Calculated values, PBEsol in GPAW 26.7.0: change in volume per atom, maximum gap near the Fermi level and distance to the site's neighbours for 9 point defects in crystals that contain arsenic, one row per crystal.

```
crystal    crystal structure                                                             defect  change in volume (%)  max. gap near the Fermi level (eV)  mean distance to neighbours (Å)
Ga4InAs5                 I-4                                                           8.33% Be                -2.086                               0.425                           2.2717
MgSiAs2                I-42d                                          P-doped, cell of 32 atoms                -0.743                               1.049                           2.4130
Ga3AlAs4                Amm2                                                           12.5% Ge                 0.296                               0.373                           2.4385
AlGaInAs3                 Pm                                         Zn-doped, cell of 24 atoms                -0.487                               0.385                           2.4489
Al2AsP                   R3m                                          S-doped, cell of 28 atoms                -0.592                               1.236                           2.4505
AlAs                wurtzite                                                           5.56% Ge                 0.416                               0.785                           2.5181
GaAs                   I-4m2  Sn-doped, −3% biaxial strain in the (001) plane, cell of 32 atoms                 1.020                               0.231                           2.5340
GaAlAs2                I-4m2                                         Se-doped, cell of 32 atoms                 0.543                               0.689                           2.5616
AlGa2As3                P3m1                                                           4.17% Bi                 1.405                               0.408                           2.6337
```

I get the smallest distance to the site's neighbours for Ga4InAs5 with 8.33% Be (2.2717 Å) and the largest distance to the site's neighbours for AlGa2As3 with 4.17% Bi (2.6337 Å). I see a tendency for the change in volume per atom to be larger where the distance to the site's neighbours is larger. S-doped Al2AsP and Ga3AlAs4 with 12.5% Ge do not fit the trend: distance to the site's neighbours 2.4505 Å against 2.4385 Å, yet change in volume per atom -0.592 % against 0.296 %, so the change in volume per atom of S-doped Al2AsP is smaller. Averaged over the 6 crystals that contain aluminium, the distance to the site's neighbours is 2.5086 Å. For the rest it is 2.4062 Å.